Below are 18 crystals that contain sodium. For each one, MACE 0.3.16 calculations at the MACE-MPA-0 level give the bulk modulus and Young's modulus shown.

| crystal | bulk modulus (GPa) | Young's modulus (GPa) |
|---|---|---|
| Na6SbPS8 (P-4) | 22.10 | 13 |
| K3NaTe2O6 (P-3) | 26.55 | 36 |
| Na2TeO4 (Cmcm) | 33.82 | 42 |
| Na12In2CuAgO8 (Amm2) | 35.15 | 37 |
| Na3Bi2PS6 (P-3m1) | 40.89 | 64 |
| NaAs (P4/mmm) | 42.31 | 56 |
| NaGa6Pd (P4/mmm) | 49.75 | 43 |
| NaC (I4_1/acd) | 50.69 | 39 |
| Na5Au3O4 (I4/mmm) | 52.81 | 77 |
| NaZr2BiO6 (C2/m) | 54.64 | 77 |
| NaLiNbO2 (P3m1) | 78.74 | 84 |
| NaTi2SbC (P4/mmm) | 84.70 | 107 |
| NaSr6LiIr2O12 (R32) | 94.03 | 117 |
| NaLiCo2O4 (P2/m) | 105.37 | 158 |
| BaNaNbSnO6 (F-43m) | 146.12 | 215 |
| NaLiB2O4 (C2) | 149.57 | 212 |
| NaRu2BiO6 (P4/mmm) | 162.00 | 124 |
| NaLaZr2O6 (P4/mmm) | 166.38 | 183 |

Of all entries, BaNaNbSnO6 shows the highest Young's modulus (215 GPa) and Na6SbPS8 the lowest (13 GPa). Sort the table by bulk modulus, and the Young's modulus mostly increases along with it. NaC does not fit this tendency: its bulk modulus is higher than that of Na3Bi2PS6 (50.69 GPa against 40.89 GPa), yet its Young's modulus is lower, 39 GPa against 64 GPa. The 4 crystals that contain lithium have a mean Young's modulus of 143 GPa. The others average 80 GPa.